This entry covers 9 crystals of space group Pmm2. Their maximum zone-centre phonon frequency without LO shift and longitudinal speed of sound come from MACE-MPA-0 calculations run in MACE 0.3.16.

| crystal | max. phonon at Γ, no LO shift (cm⁻¹) | longitudinal speed of sound (km/s) |
|---|---|---|
| GaIn3Sb4 | 191.2 | 3.56 |
| AlGe2Sn | 205.9 | 4.00 |
| MnFe2Ni5Pd4 | 243.2 | 5.47 |
| MnNi6Pt | 260.5 | 5.26 |
| Ni6Sn2BiSb | 275.4 | 4.32 |
| AlCuRh2 | 292.7 | 5.55 |
| TiVSi2 | 380.7 | 6.97 |
| WMoN2 | 630.9 | 7.45 |
| Ti3NbO8 | 799.1 | 6.88 |

Crystals with a higher longitudinal speed of sound mostly have a higher maximum zone-centre phonon frequency without LO shift as well. MnFe2Ni5Pd4 and Ni6Sn2BiSb go against this: MnFe2Ni5Pd4 has a longitudinal speed of sound of 5.47 km/s and Ni6Sn2BiSb one of 4.32 km/s, but the maximum zone-centre phonon frequency without LO shift is 243.2 cm⁻¹ for MnFe2Ni5Pd4 and 275.4 cm⁻¹ for Ni6Sn2BiSb, so that of MnFe2Ni5Pd4 is lower.